### Computed maximum gap near the Fermi level and maximum atomic spin moment for a set of point defects in crystals that contain zinc

We report the maximum gap near the Fermi level and maximum atomic spin moment of 9 point defects in crystals that contain zinc. Every value results from a calculation with PBEsol in VASP. The crystal structures come from a prior relaxation with PBE.

\begin{tabular}{lrrrr}
\hline
crystal & crystal structure & defect & max. gap near the Fermi level (eV) & max. spin moment of an atom (μB) \\
\hline
Cu2ZnSnS4 & I-42m & Zn-on-Sn antisite, cell of 32 atoms & 0.39 & 0.000 \\
Zn4SeS3 & P3m1 & Zn vacancy (site 2 of 4), cell of 31 atoms & 1.61 & 0.000 \\
ZnCdTeSe & R3m & Cd vacancy, cell of 27 atoms & 0.83 & 0.001 \\
MgZnSi2N4 & P2\_1 & Si-on-N antisite (site 2 of 4), cell of 32 atoms & 1.88 & 0.180 \\
CaZnF4 & I4\_1/a & Ca vacancy, cell of 23 atoms & 5.06 & 0.206 \\
ZnSiO3 & C2/m & Zn vacancy, cell of 29 atoms & 2.90 & 0.242 \\
MgZnO2 & Pmn2\_1 & Zn vacancy, +0.8\% biaxial strain in the (001) plane, cell of 31 atoms & 1.94 & 0.283 \\
Zn2Al3InO8 & Cm & Al vacancy (site 2 of 3), cell of 27 atoms & 2.14 & 0.380 \\
Mg3ZnF8 & Pmmm & Ag-doped, cell of 36 atoms & 3.48 & 0.577 \\
\hline
\end{tabular}

For the 3 entries that contain magnesium, the average maximum atomic spin moment comes to 0.347 μB, while the remaining entries average 0.138 μB. The maximum atomic spin moment and the maximum gap near the Fermi level follow a common trend: where the maximum atomic spin moment is larger, the maximum gap near the Fermi level is usually larger too. One exception is the Al vacancy in Zn2Al3InO8: its maximum atomic spin moment is larger than that of the Ca vacancy in CaZnF4 (0.380 μB against 0.206 μB), yet its maximum gap near the Fermi level is smaller (2.14 eV against 5.06 eV).